### Crystals that contain nitrogen, computed density and volume per atom

Calculated values of density and volume per atom for 11 crystals that contain nitrogen follow. Method: PBE. Program: the unnamed code. Mean atomic mass: from the formula, not computed.

| crystal | mean atomic mass (u) | density (g/cm³) | volume per atom (Å³) |
|---|---|---|---|
| Hf2N (I4/mmm) | 123.7 | 13.7 | 15.0 |
| BaTlN (P-6m2) | 118.6 | 6.2 | 31.7 |
| Zn2Sn5N (P-4m2) | 92.3 | 6.6 | 23.3 |
| Zn2Sn5N (P4/mmm) | 92.3 | 6.5 | 23.4 |
| Nb5N (P-3m1) | 79.8 | 8.2 | 16.2 |
| Zn2SnN (P6/mmm) | 65.9 | 5.2 | 21.2 |
| MgSn2N2 (I4/mmm) | 57.9 | 3.4 | 28.3 |
| Al3RuN (P4mm) | 39.2 | 4.6 | 14.1 |
| LuAl3N4 (P3m1) | 39.0 | 5.5 | 11.7 |
| PN (P2_1/c) | 22.5 | 3.7 | 10.2 |
| Al2BN3 (I4/mmm) | 17.8 | 3.9 | 7.6 |

A higher mean atomic mass mostly goes with a higher density in this table. One case against the trend: for BaTlN the mean atomic mass is 118.6 u and the density is 6.2 g/cm³, for Nb5N the mean atomic mass is 79.8 u and the density is 8.2 g/cm³. The higher mean atomic mass here comes with the lower density. Volume per atom 31.7 Å³ for BaTlN, 16.2 Å³ for Nb5N. This difference accounts for the lower density of BaTlN, whose atoms are heavier. The highest density belongs to Hf2N, at 13.7 g/cm³. The lowest density belongs to MgSn2N2, at 3.4 g/cm³.